**Maximum atomic spin moment, distance to the site's neighbours and gap between filled and empty levels for a set of molybdenum-doped crystals**

The table lists the maximum atomic spin moment, distance to the site's neighbours and gap between filled and empty levels of 12 molybdenum-doped crystals, calculated with r2SCAN in the unnamed code.

| crystal | crystal structure | defect | max. spin moment of an atom (μB) | mean distance to neighbours (Å) | gap between filled and empty levels (eV) |
|---|---|---|---|---|---|
| Na3VO4 | I-42m | Mo-doped, +2.4% biaxial strain in the (001) plane, cell of 32 atoms | 0.4 | 1.8275 | 0.733 |
| NbGaO4 | P2/c | Mo-doped, cell of 48 atoms | 0.6 | 1.9795 | 0.610 |
| Al2O3 | R-3c | Mo-doped, cell of 40 atoms | 1.9 | 2.0690 | 2.757 |
| Bi2SeO2 | I4/mmm | Mo-doped, cell of 25 atoms | 1.7 | 2.1289 | 0.203 |
| In2O3 | R-3c | Mo-doped, cell of 40 atoms | 1.7 | 2.1347 | 0.000 |
| Si | Cmcm | Mo-doped, cell of 36 atoms | 1.4 | 2.4499 | 0.474 |
| Cu2ZnSnSe4 | I-42m | Mo-doped, cell of 40 atoms | 1.5 | 2.4545 | 0.209 |
| InCuSe2 | I-42d | Mo-doped, cell of 32 atoms | 0.8 | 2.4627 | 0.000 |
| SnS2 | Fd-3m | Mo-doped, cell of 48 atoms | 1.5 | 2.4695 | 0.459 |
| MgSe | zinc blende | Mo-doped, cell of 54 atoms | 2.9 | 2.6185 | 0.000 |
| GeTe | R3m | Mo-doped, cell of 32 atoms | 3.0 | 2.9279 | 0.000 |
| PbTe | rock salt | Mo-doped, cell of 32 atoms | 3.2 | 2.9951 | 0.000 |

Of the crystals in the table, 5 contain oxygen. Their mean gap between filled and empty levels is 0.861 eV, against 0.163 eV for the remaining ones. Crystals with a larger gap between filled and empty levels mostly have a smaller distance to the site's neighbours. Compare Mo-doped SnS2 with Mo-doped In2O3: the gap between filled and empty levels is 0.459 eV and 0.000 eV, so Mo-doped SnS2 has the larger gap between filled and empty levels. The distance to the site's neighbours of Mo-doped SnS2 (2.4695 Å) is nevertheless larger than that of Mo-doped In2O3 (2.1347 Å). Likewise, Mo-doped Si has a larger gap between filled and empty levels than Mo-doped Bi2SeO2 (0.474 eV vs. 0.203 eV) and nevertheless a larger distance to the site's neighbours (2.4499 Å vs. 2.1289 Å).